# Crystals of space group R3m: maximum atomic spin moments

For 7 crystals of space group R3m, the maximum atomic spin moments were computed at the r2SCAN level with the unnamed code. The results are collected in the table. Structural relaxation was carried out in advance with PBE. No calculation is required for the mean atomic mass, which is determined by the formula.

```
crystal,max. spin moment of an atom (μB),mean atomic mass (u)
VBiO3,1.5,62
MnGaInO4,4.0,43
InFeCo4NiSb,3.1,73
Ni2Pd2Pt3,1.1,131
CrAgTe2,3.2,104
MnHgSe2,4.4,103
AlCo8W3,1.8,87
```

Within this set of crystals, the maximum atomic spin moment shows no evident dependence on the mean atomic mass.